**Calculated formation energy and density of states near the Fermi level for crystals of space group I4/mmm**

This table covers 8 crystals of space group I4/mmm. It gives their formation energy and density of states near the Fermi level, calculated with rVV10. The program was the unnamed code.

```
crystal   formation energy (eV/atom)  DOS within 0.2 eV of the Fermi level (states/eV per atom)
Ti2CO2                       -1.2756                                                      0.143
Ti2CS2                       -0.8345                                                      0.355
Ti2Se2C                      -0.6583                                                      0.574
BaMg2Ge2                     -0.4770                                                      0.367
Ti2Te2C                      -0.4441                                                      0.929
Ta5Te2                       -0.1291                                                      0.680
CoPd5I2                      -0.1186                                                      1.093
Tl4BiSb3                      0.0532                                                      0.546
```

In most cases a higher density of states near the Fermi level goes with a higher formation energy. This is a tendency, not a law. Not every pair fits. For Ti2Te2C the density of states near the Fermi level is 0.929 states/eV per atom and the formation energy is -0.4441 eV/atom. For Tl4BiSb3 they are 0.546 states/eV per atom and 0.0532 eV/atom. The formation energy of Ti2Te2C is lower, although its density of states near the Fermi level is higher.